Below you'll find density of states near the Fermi level, outward shift of the neighbours and maximum shift of a host atom for 6 point defects in crystals that contain beryllium. These are calculated values (PBE, run in the unnamed plane-wave code).

```
crystal      crystal structure                                             defect  DOS within 0.4 eV of the Fermi level (states/eV per atom)  mean outward shift of neighbours (Å)  max. shift of a host atom (Å)
Ti8Mn4Be3Os              Pm-3m  Be-on-Mn antisite (site 1 of 2), cell of 32 atoms                                                      0.672                                  0.01                          0.043
YNbBe2Si2                P-3m1                        Y vacancy, cell of 23 atoms                                                      0.327                                  0.00                          0.048
Be4CdCu                  F-43m                Cu-on-Be antisite, cell of 24 atoms                                                      0.138                                  0.03                          0.055
ZrHfBe10                P6/mmm         Be vacancy (site 3 of 3), cell of 35 atoms                                                      0.300                                  0.02                          0.066
ZrBe5                   P6/mmm         Be vacancy (8-fold site), cell of 53 atoms                                                      0.293                                  0.03                          0.078
Be12Pt                  I4/mmm         Be vacancy (site 2 of 3), cell of 51 atoms                                                      0.149                                 -0.03                          0.097
```

Of all the crystals listed, the Be-on-Mn antisite in Ti8Mn4Be3Os has the highest density of states near the Fermi level and the Cu-on-Be antisite in Be4CdCu the lowest density of states near the Fermi level: 0.672 states/eV per atom and 0.138 states/eV per atom, respectively. The maximum shift of a host atom and the density of states near the Fermi level tend to move in opposite directions here. Where the maximum shift of a host atom is larger, the density of states near the Fermi level is usually lower. It doesn't hold for the Be vacancy in ZrBe5 and the Cu-on-Be antisite in Be4CdCu. With 0.078 Å against 0.055 Å, the Be vacancy in ZrBe5 has the larger maximum shift of a host atom of the two, yet its density of states near the Fermi level (0.293 states/eV per atom) is higher than that of the Cu-on-Be antisite in Be4CdCu (0.138 states/eV per atom).